**Table of minimum direct gap and mean nearest-neighbour distance for crystals that contain mercury**

Below are 7 crystals that contain mercury with their minimum direct gap and mean nearest-neighbour distance. Each value was calculated in the unnamed plane-wave code with HSE06+D3(BJ).

| crystal | minimum direct gap (eV) | mean nearest-neighbour distance (Å) |
|---|---|---|
| HgSe (P3_221) | 1.335 | 2.52 |
| CdHg3O4 (Pm) | 2.237 | 2.03 |
| HgH4C3I2N (P-1) | 3.381 | 1.55 |
| HgH4C3Br2N (P-1) | 3.940 | 1.51 |
| HgH4C3NCl2 (P-1) | 4.185 | 1.47 |
| HgH4C3NF2 (P-1) | 4.000 | 1.43 |
| HgH6C2 (P2_1/c) | 5.387 | 1.20 |

In most cases, the mean nearest-neighbour distance is smaller where the minimum direct gap is larger. This is a tendency, not a rule. The trend does not hold for HgH4C3NCl2 and HgH4C3NF2. Minimum direct gap: 4.185 eV for HgH4C3NCl2, 4.000 eV for HgH4C3NF2. Mean nearest-neighbour distance: 1.47 Å for HgH4C3NCl2, 1.43 Å for HgH4C3NF2. So HgH4C3NCl2 has the larger minimum direct gap, but its mean nearest-neighbour distance is larger. The largest mean nearest-neighbour distance belongs to HgSe (2.52 Å). The smallest mean nearest-neighbour distance belongs to HgH6C2 (1.20 Å).

The calculations cannot tell whether each crystal can be made. Some of them are known only from calculations.